## The density, formation energy and mean nearest-neighbour distance of crystals of three elements

The table lists the density, formation energy and mean nearest-neighbour distance of 12 crystals of three elements, calculated with PBEsol in the unnamed plane-wave code. The mean atomic mass is simply worked out from the formula, not obtained from the calculations.

```
crystal,density (g/cm³),mean atomic mass (u),formation energy (eV/atom),mean nearest-neighbour distance (Å)
CoSb6Se2 (P-62m),7.4,105.3,0.124,2.8452
AlInGe (P6_3/mmc),5.4,71.5,0.165,2.7475
CuAu2Sn3 (R-3c),10.6,135.6,-0.157,2.6850
InCuAg (Cm),9.7,95.4,0.017,2.6757
Nb4As3P (P1),7.8,78.4,-0.836,2.5627
ZrNi4Sn (F-43m),9.2,74.1,-0.426,2.5522
SiGe2Sn (I2_12_12_1),4.9,73.0,0.060,2.4737
Ni3PdSi8 (Pm-3m),5.1,42.3,-0.396,2.3613
Ga2B3As5 (R3m),5.3,54.6,0.061,2.1390
Fe2SeO6 (P4_2/mnm),5.7,31.9,-1.046,1.8676
CrW3O12 (Pmm2),6.1,49.7,-2.009,1.7726
TiGeO4 (F-43m),2.3,30.7,-2.327,1.7487
```

The formation energy ranges from -2.327 eV/atom for TiGeO4 to 0.165 eV/atom for AlInGe. The formation energy mostly follows the mean nearest-neighbour distance: crystals with a larger mean nearest-neighbour distance generally show a higher formation energy. Not every pair follows the tendency. Nb4As3P has the larger mean nearest-neighbour distance (2.5627 Å, compared with 2.1390 Å for Ga2B3As5), yet its formation energy is lower (-0.836 eV/atom, compared with 0.061 eV/atom). CuAu2Sn3 and SiGe2Sn also go against the tendency. The mean nearest-neighbour distance of CuAu2Sn3 is larger, 2.6850 Å compared with 2.4737 Å, but its formation energy is lower, with -0.157 eV/atom against 0.060 eV/atom for SiGe2Sn.